We calculated the densities of states near the Fermi level of 9 crystals of two elements with optB88-vdW, using VASP 6.6.1, and the results are listed below. The geometries come from an earlier relaxation with PBEsol. The mean atomic mass in the table is not a calculated result. It follows directly from the formula.

```
crystal              mean atomic mass (u)  DOS within 0.2 eV of the Fermi level (states/eV per atom)
TiC (rock salt)                        30                                                      0.146
NiSi2 (fluorite)                       38                                                      0.292
MoSi2 (I4/mmm)                         51                                                      0.083
LaMg2 (cubic Laves)                    63                                                      0.897
Ga4Pt (Ccce)                           95                                                      0.356
Cr2Tl (I4/mmm)                        103                                                      0.900
Hf2Si (I4/mcm)                        128                                                      0.423
Ta6Mo (C2/m)                          169                                                      1.096
PtPb4 (Ccce)                          205                                                      0.413
```

The density of states near the Fermi level ranges from 0.083 states/eV per atom for MoSi2 up to 1.096 states/eV per atom for Ta6Mo. On the whole, a higher density of states near the Fermi level goes with a higher mean atomic mass in this table. Expect some exceptions. The tendency does not hold for Cr2Tl and PtPb4. The density of states near the Fermi level of Cr2Tl is 0.900 states/eV per atom and that of PtPb4 is 0.413 states/eV per atom, but the mean atomic mass of Cr2Tl (103 u) is lower than that of PtPb4 (205 u). Taking only the 3 crystals that contain silicon, the mean density of states near the Fermi level comes to 0.266 states/eV per atom. The rest of the table gives 0.635 states/eV per atom.